**Properties of point defects in crystals that contain tantalum: defect formation energy, maximum shift of a host atom and density of states near the Fermi level**

This table collects calculated defect formation energy, maximum shift of a host atom and density of states near the Fermi level for 6 point defects in crystals that contain tantalum. All values come from rev-vdW-DF2 calculations carried out in Quantum ESPRESSO.

```
crystal   crystal structure                                             defect  defect formation energy (eV)  max. shift of a host atom (Å)  DOS within 0.4 eV of the Fermi level (states/eV per atom)
TaMoSe4               P-6m2                       Mo vacancy, cell of 23 atoms                         5.024                            0.0                                                       0.72
TaMoS4                P-6m2                Ta-on-Mo antisite, cell of 24 atoms                        -0.553                            0.0                                                       0.45
TaWMo2S8               P3m1  Ta-on-Mo antisite (site 1 of 2), cell of 36 atoms                        -0.510                            0.0                                                       0.29
TaWSe4                P-6m2                   F interstitial, cell of 25 atoms                        -1.080                            0.5                                                       0.24
TaWS4                 P-6m2         S vacancy (next to 3 Ta), cell of 23 atoms                         3.027                            0.3                                                       0.24
Ta2PdS6                C2/m                  Pd interstitial, cell of 28 atoms                         0.149                            0.1                                                       0.23
```

- No crystal in the table exceeds the density of states near the Fermi level of the Mo vacancy in TaMoSe4, which is 0.72 states/eV per atom, and none falls below that of the Pd interstitial in Ta2PdS6, which is 0.23 states/eV per atom.
- The maximum shift of a host atom and the density of states near the Fermi level broadly move in opposite directions: where the former is larger, the latter is usually lower.
- The tendency does not hold for the F interstitial in TaWSe4 and the Pd interstitial in Ta2PdS6. With a maximum shift of a host atom of 0.5 Å, the F interstitial in TaWSe4 exceeds the Pd interstitial in Ta2PdS6 (0.1 Å), while its density of states near the Fermi level of 0.24 states/eV per atom is higher than the 0.23 states/eV per atom of the Pd interstitial in Ta2PdS6.
- Among the entries, 3 crystals contain molybdenum. Their mean density of states near the Fermi level is 0.49 states/eV per atom, while that of the others is 0.24 states/eV per atom.

All defects are taken as neutral, with energies referred to exchange of atoms with the pure elements.